This table covers elastic constant C13 and Young's modulus for 13 crystals of three elements. The numbers come from calculations. They were run in CP2K 2026.2 with rev-vdW-DF2.

```
crystal,structure,C13 (GPa),Young's modulus (GPa)
Al5As3P2,R3m,35.85,108.6
Si3Ge5Pb2,I-4m2,34.50,77.3
Hg5Te4Se,I4/mmm,30.44,50.6
Hg2TeSe,R3m,27.86,29.2
Ba2Bi2Se5,P-3m1,27.24,54.0
Ge4Se3S,R3m,27.12,63.4
TaMoSe4,P-6m2,15.42,69.2
WSeS,R3m,14.99,93.2
Sc2Te2Se,R-3m,12.36,50.6
BaLiBi,P-6m2,10.27,46.6
Sn2TeS,P4/mmm,7.00,66.8
Sn5Te4Se,I4/mmm,4.46,67.6
Ge2TeSe,P4/mmm,2.83,94.9
```

Sort the crystals by elastic constant C13. The Young's modulus then shows no clear order.